**Calculated change in volume per atom and distance to the site's neighbours for point defects in crystals that contain tin**

Below are change in volume per atom and distance to the site's neighbours for 10 point defects in crystals that contain tin. Every value comes from PET-OMAD-S calculations done in UPET 0.3.1.

```
crystal     crystal structure                                             defect  change in volume (%)  mean distance to neighbours (Å)
Si2GeSnO8                Immm                                             25% Al                  2.00                            1.903
Si5Ge2SnC4               P3m1                         Al-doped, cell of 36 atoms                  0.39                            2.108
Si5SnC6                  P3m1                          P-doped, cell of 48 atoms                  2.54                            2.159
Si3GeSnC3                P3m1                         Sb-doped, cell of 32 atoms                  2.88                            2.217
Si7Sn9                   Cmm2                                            7.14% B                 −2.67                            2.309
Ni2AgSn                  R-3m  12.5% Cu, +1.6% biaxial strain in the (111) plane                 −0.48                            2.549
Si3Ge4Sn2C               Imm2                                           12.5% Bi                  3.84                            2.643
Li3Ag3Sn2                Pmmm                                           16.7% Zn                 −1.44                            2.876
Li4InAgSn2               R-3m                         Pb-doped, cell of 32 atoms                  3.12                            2.926
Sn                     I4/mmm                                           3.12% Pb                  0.52                            3.352
```

- Across these crystals, change in volume per atom and distance to the site's neighbours do not follow each other in any evident way.
- The 4 crystals that contain carbon have a mean change in volume per atom of 2.41 %, against 0.18 % for the rest.
- Si3Ge4Sn2C with 12.5% Bi has the largest change in volume per atom of the set, 3.84 %, while the smallest change in volume per atom is that of Si7Sn9 with 7.14% B, −2.67 %.